Using VASP 6.6.1 and TPSS, we obtained the minimum direct gaps of 8 crystals of space group R-3, listed in the table that follows. The crystal structures had been relaxed with PBEsol before these calculations. The mean atomic mass listed alongside is simply derived from each formula.

| crystal | minimum direct gap (eV) | mean atomic mass (u) |
|---|---|---|
| CaMgC2O6 | 5.8 | 18.4 |
| BaZrB2O6 | 4.6 | 34.6 |
| MgTiO3 | 3.8 | 24.0 |
| Ba2TaBiO6 | 2.6 | 76.1 |
| AlCoO3 | 1.7 | 26.8 |
| BaV2Ni2O8 | 1.4 | 37.3 |
| Ge3SnO8 | 1.3 | 38.7 |
| MgTiSe3 | 0.7 | 61.8 |

At the top end of the minimum direct gap values sits CaMgC2O6 with 5.8 eV. At the bottom end is MgTiSe3 with 0.7 eV. Crystals with a higher mean atomic mass tend to have a smaller minimum direct gap, though not necessarily without exceptions. One departure concerns Ba2TaBiO6 and BaV2Ni2O8. With 76.1 u, Ba2TaBiO6 has a higher mean atomic mass than BaV2Ni2O8 with 37.3 u, but its minimum direct gap is larger: 2.6 eV compared with 1.4 eV.